So what we're looking at is heat capacity at 300 K, maximum zone-centre phonon frequency without LO shift and transverse speed of sound for 9 crystals of space group I-4m2, all calculated with PET-OMAD-S in UPET.

```
crystal     isobaric heat capacity at 300 K (J/(K·mol of atoms))  max. phonon at Γ, no LO shift (cm⁻¹)  transverse speed of sound (km/s)
AlIn2Sb2As                                                    24                                 314.7                             2.157
ScAl2N3                                                       17                                 735.9                             4.607
AlGa2N3                                                       17                                 724.4                             4.463
AlB2As3                                                       20                                 657.1                             3.670
Al2InSbP2                                                     22                                 388.3                             2.823
In3SbP2                                                       23                                 297.8                             2.121
Mg2ZnTe3                                                      24                                 287.6                             1.801
AlIn4Sb5                                                      24                                 302.9                             1.963
Al2GaP3                                                       21                                 441.6                             3.835
```

Now compare transverse speed of sound with maximum zone-centre phonon frequency without LO shift: crystals with a higher transverse speed of sound mostly have a higher maximum zone-centre phonon frequency without LO shift too. Not every crystal fits, though. In3SbP2 has a transverse speed of sound of 2.121 km/s against 1.963 km/s for AlIn4Sb5, but its maximum zone-centre phonon frequency without LO shift, at 297.8 cm⁻¹, is lower than the 302.9 cm⁻¹ of AlIn4Sb5.

Among these crystals, ScAl2N3 has the highest transverse speed of sound, 4.607 km/s, while Mg2ZnTe3 has the lowest, 1.801 km/s. The 4 crystals that contain indium have a mean transverse speed of sound of 2.266 km/s, and the rest have one of 3.675 km/s.